For 10 crystals that contain gallium, the volume per atom, density and formation energy were calculated with PBE+D3(BJ), using CP2K 2026.2, and are listed below. The mean atomic mass is taken from the formula, not calculated.

| crystal | structure | mean atomic mass (u) | volume per atom (Å³) | density (g/cm³) | formation energy (eV/atom) |
|---|---|---|---|---|---|
| GaSiGeO6 | P2 | 29.60 | 16.58 | 3.0 | −1.6595 |
| AlGa2As3 | P6_3mc | 65.20 | 23.02 | 4.7 | −0.3403 |
| Ga3InAs2P2 | Amm2 | 66.97 | 23.04 | 4.8 | −0.3057 |
| Ga4TeSeS2 | P3m1 | 68.70 | 24.38 | 4.7 | −0.5830 |
| Ga3InSb2P2 | Fmm2 | 78.68 | 25.85 | 5.1 | −0.1627 |
| Ga2BSb3 | P3m1 | 85.92 | 25.36 | 5.6 | 0.1974 |
| GaInSbAs | Pmm2 | 95.31 | 28.98 | 5.5 | −0.1281 |
| AlGaIn2Sb3As | Amm2 | 95.82 | 30.59 | 5.2 | −0.0885 |
| GaIn2Sb2As | Imm2 | 102.97 | 30.98 | 5.5 | −0.0994 |
| GaAgTe2 | Ama2 | 108.20 | 30.91 | 5.8 | −0.1451 |

Across the table, the mean atomic mass mostly increases with the volume per atom. Compared with Ga2BSb3, Ga3InSb2P2 has a larger volume per atom (25.85 Å³ against 25.36 Å³) but a mean atomic mass that is lower (78.68 u against 85.92 u). This pair runs against the tendency. Splitting the table gives 5 crystals that contain antimony, with a mean volume per atom of 28.35 Å³. The other crystals average 23.59 Å³.